The minimum optical phonon frequency, formation energy, mean nearest-neighbour distance and maximum zone-centre phonon frequency without LO shift shown here for 10 crystals of space group Pmm2 were not measured but calculated, with SevenNet-l3i5 as implemented in SevenNet.

```
crystal     min. optical phonon at Γ (cm⁻¹)  formation energy (eV/atom)  mean nearest-neighbour distance (Å)  max. phonon at Γ, no LO shift (cm⁻¹)
PtRuW2                                35.12                      -0.163                                 2.75                                   203
InCu5Sn2                              27.59                       0.050                                 2.65                                   210
CuPtW2                                31.21                       0.048                                 2.68                                   221
AlGaIn2Sb4                            36.39                      -0.132                                 2.75                                   263
Al2In2Sb3P                            42.63                      -0.195                                 2.62                                   336
ZrNbPb2O6                            -62.83                      -2.162                                 2.15                                   600
CrMoC2                               134.44                      -0.016                                 2.09                                   627
ZrHfGe2O8                           -341.02                      -2.158                                 2.07                                   702
CaHf2PbO6                             33.31                      -2.931                                 2.13                                   743
TiGe2SnO6                           -132.12                      -1.677                                 1.98                                   877
```

Crystals with a higher maximum zone-centre phonon frequency without LO shift generally had a lower formation energy. A comparison of CuPtW2 and PtRuW2 gave a contrary result: CuPtW2 had a higher maximum zone-centre phonon frequency without LO shift (221 cm⁻¹, against 203 cm⁻¹ for PtRuW2), but its formation energy was higher (0.048 eV/atom, against -0.163 eV/atom). The tendency was also broken by CrMoC2, whose maximum zone-centre phonon frequency without LO shift of 627 cm⁻¹ was higher than the 336 cm⁻¹ of Al2In2Sb3P, even though its formation energy was higher, at -0.016 eV/atom compared with -0.195 eV/atom for Al2In2Sb3P. Among the crystals in the table, 4 contain oxygen. Their mean formation energy was -2.232 eV/atom, while that of the others was -0.068 eV/atom.

In the table of phonon frequencies, negative values denoted imaginary frequencies, which indicated that the structure was not stable in the form considered.